### Reading a table of crystals that contain rhodium: shear modulus, elastic constant C33, bulk modulus and elastic constant C13

Here 12 crystals that contain rhodium are set out with their shear modulus, elastic constant C33, bulk modulus and elastic constant C13. None of these figures is measured: each was computed with PET-OMAD-S in UPET 0.3.1.

| crystal | structure | shear modulus (GPa) | C33 (GPa) | bulk modulus (GPa) | C13 (GPa) |
|---|---|---|---|---|---|
| HgRhPb4 | I422 | 15.6 | 106 | 67 | 52.36 |
| LiRhO2 | R-3m | 48.1 | 142 | 121 | 71.68 |
| Ag4HgRh2Si | R3m | 22.4 | 215 | 144 | 94.00 |
| Ag6RhIr | P-6m2 | 50.4 | 256 | 148 | 96.56 |
| Hf2Zn3Rh3 | P4mm | 63.1 | 195 | 147 | 114.38 |
| Al3NiRhRu | P4mm | 100.7 | 323 | 182 | 117.24 |
| Cu6RhIr | P-6m2 | 46.7 | 326 | 191 | 120.60 |
| AgPtRh3 | R3m | 97.0 | 368 | 229 | 139.21 |
| Ta2Rh | I4/mcm | 54.6 | 355 | 219 | 154.23 |
| NbRhIr2 | P4/mmm | 174.3 | 446 | 276 | 189.06 |
| Rh5Mo | P-62m | 133.8 | 505 | 300 | 207.83 |
| RhRe | P4/mmm | 183.0 | 499 | 324 | 216.42 |

The elastic constant C33 is highest for Rh5Mo (505 GPa) and lowest for HgRhPb4 (106 GPa). Crystals with a higher elastic constant C33 tend, on the whole, to have a higher bulk modulus as well. This does not hold for every pair. Although the elastic constant C33 of Ag4HgRh2Si (215 GPa) is higher than that of Hf2Zn3Rh3 (195 GPa), the bulk modulus of Ag4HgRh2Si is lower: 144 GPa against 147 GPa.